The table lists the Fermi velocity and density of states near the Fermi level of 8 crystals that contain silver, calculated with rev-vdW-DF2 in VASP. The structures used here are those relaxed with r2SCAN.

| crystal | structure | mean Fermi velocity (×10⁵ m/s) | DOS within 0.2 eV of the Fermi level (states/eV per atom) |
|---|---|---|---|
| InAg3 | P-3m1 | 11.034 | 0.3 |
| Cu2AgSn | P-6m2 | 9.501 | 0.4 |
| ZrAg | P4/nmm | 4.841 | 0.6 |
| VAg3 | Cu3Au type | 3.549 | 0.7 |
| HfAg3 | Cu3Au type | 3.264 | 1.2 |
| TaAg3 | Cu3Au type | 2.170 | 1.8 |
| NbAg3 | Cu3Au type | 1.838 | 2.1 |
| Ag3W | Cu3Au type | 1.811 | 2.1 |

Crystals with a higher Fermi velocity mostly have a lower density of states near the Fermi level. Of these crystals, InAg3 has the highest Fermi velocity, at 11.034 ×10⁵ m/s, and Ag3W the lowest Fermi velocity, at 1.811 ×10⁵ m/s. The Fermi velocity does not follow the group in one direction (VAg3 3.549 ×10⁵ m/s, NbAg3 1.838 ×10⁵ m/s, TaAg3 2.170 ×10⁵ m/s).